# Table of minimum optical phonon frequency and Fermi velocity for crystals of three elements

Listed below are the calculated minimum optical phonon frequency and Fermi velocity of 13 crystals of three elements. The calculations were done with PBE in the unnamed plane-wave code.

```
crystal               min. optical phonon at Γ (cm⁻¹)  mean Fermi velocity (×10⁵ m/s)
Ti2MnCo (P4/mmm)                               144.59                            2.76
Si2SnC (Pmm2)                                  137.91                            8.29
NiCu2Sn (F-43m)                                135.33                            8.39
In2CN (R-3m)                                   108.15                            4.89
NiAgAu2 (F-43m)                                104.03                            5.41
CuAgPd2 (C2/m)                                  87.21                            5.70
Pd2SnBi (P-6m2)                                 86.62                            7.74
Pd2BiAs (P-6m2)                                 76.13                            8.07
In2SbP (R-3m)                                   69.42                            7.70
Cd2TeS (P4/mmm)                                -65.48                            4.94
ZnHgS2 (P4/mmm)                                -99.02                            6.30
NiPbC (half-Heusler)                          -182.21                            5.24
RuMoN2 (R-3m)                                 -189.06                            4.52
```

- The Fermi velocity does not follow the minimum optical phonon frequency in any obvious way here.
- For the 3 crystals that contain tin, the mean Fermi velocity comes to 8.14 ×10⁵ m/s. The other crystals give a mean of 5.55 ×10⁵ m/s.
- The Fermi velocity ranges from 2.76 ×10⁵ m/s for Ti2MnCo to 8.39 ×10⁵ m/s for NiCu2Sn.

As is common practice, imaginary frequencies are listed here as negative numbers. Wherever such a value appears, the structure should be regarded as unstable in this form.